**Point defects in crystals that contain tungsten: change in volume per atom and distance to the site's neighbours**

Below are the change in volume per atom and distance to the site's neighbours of 14 point defects in crystals that contain tungsten. They come from PET-MAD-S 1.6+D3(BJ) calculations in UPET.

| crystal | crystal structure | defect | change in volume (%) | mean distance to neighbours (Å) |
|---|---|---|---|---|
| WTeS | C2/m | 12.5% In | 3.811 | 2.4906 |
| WSeS | P-6m2 | Te-doped, cell of 24 atoms | 3.394 | 2.7088 |
| W2TeS3 | P3m1 | Br-doped, cell of 24 atoms | 1.263 | 2.6095 |
| WMoSe2S2 | R3m | Br-doped, cell of 24 atoms | 1.219 | 2.5934 |
| WMoTe2S2 | P3m1 | Se-doped, cell of 24 atoms | 1.188 | 2.5465 |
| W2SeS3 | P-3m1 | 4.17% As | 0.342 | 2.5492 |
| W3MoSe4S4 | Pm | Cl-doped, cell of 24 atoms | 0.142 | 2.4908 |
| W4Te3Se5 | P3m1 | 11.1% I | 0.020 | 2.7533 |
| WMo3S8 | Pmm2 | 8.33% Cr | −0.248 | 2.3260 |
| WS2 | R3m | 8.33% V | −0.403 | 2.3612 |
| WMoO4 | P-6m2 | Cr-doped, +2% biaxial strain in the (0001) plane, cell of 24 atoms | −0.576 | 2.0477 |
| WSe2 | P6_3/mmc | C-doped, cell of 24 atoms | −0.818 | 2.0053 |
| WMoTe2Se2 | Imm2 | 12.5% P | −0.932 | 2.4182 |
| WMo3Se5S3 | P3m1 | 16.7% N | −2.740 | 2.0763 |

Crystals with a larger distance to the site's neighbours tend to have a larger change in volume per atom. Compare W4Te3Se5 with 11.1% I with WTeS with 12.5% In. The distance to the site's neighbours of W4Te3Se5 with 11.1% I is larger, at 2.7533 Å against 2.4906 Å. But its change in volume per atom is smaller, at 0.020 % against 3.811 %. The distance to the site's neighbours is largest for W4Te3Se5 with 11.1% I, at 2.7533 Å, and smallest for C-doped WSe2, at 2.0053 Å.